## Shear modulus, longitudinal speed of sound and mean nearest-neighbour distance across a set of crystals that contain indium

Using SevenNet with SevenNet-0, the shear modulus, longitudinal speed of sound and mean nearest-neighbour distance were calculated for 12 crystals that contain indium, and the results are collected in the table below.

| crystal | shear modulus (GPa) | longitudinal speed of sound (km/s) | mean nearest-neighbour distance (Å) |
|---|---|---|---|
| In2Cd (antifluorite) | 5.3 | 2.63 | 3.0258 |
| In2TeS (R-3m) | 5.2 | 3.10 | 2.9622 |
| AlInBiAs (Pm) | 12.5 | 3.20 | 2.6174 |
| In2SbP (P3m1) | 11.2 | 3.22 | 2.6540 |
| Ba3InO (Pm-3m) | 15.2 | 3.43 | 3.0016 |
| AlIn2SbAs2 (Imm2) | 17.4 | 3.75 | 2.6305 |
| MnAlInCu (P4mm) | 17.8 | 3.94 | 2.6414 |
| InCu4Pd (F-43m) | 26.6 | 4.20 | 2.5912 |
| InCoCu (P3m1) | 40.2 | 4.67 | 2.5713 |
| Ga5InP6 (R3) | 30.4 | 5.22 | 2.3969 |
| TaInO4 (P2/c) | 60.2 | 5.54 | 1.9797 |
| YSc2In2N5 (Imm2) | 85.4 | 6.81 | 2.3054 |

The mean nearest-neighbour distance and the longitudinal speed of sound tend to move in opposite directions, so a larger mean nearest-neighbour distance usually comes with a lower longitudinal speed of sound. An exception is Ba3InO: its mean nearest-neighbour distance is larger than that of AlInBiAs (3.0016 Å against 2.6174 Å), yet its longitudinal speed of sound is higher (3.43 km/s against 3.20 km/s). The largest mean nearest-neighbour distance is found for In2Cd and the smallest for TaInO4, with values of 3.0258 Å and 1.9797 Å.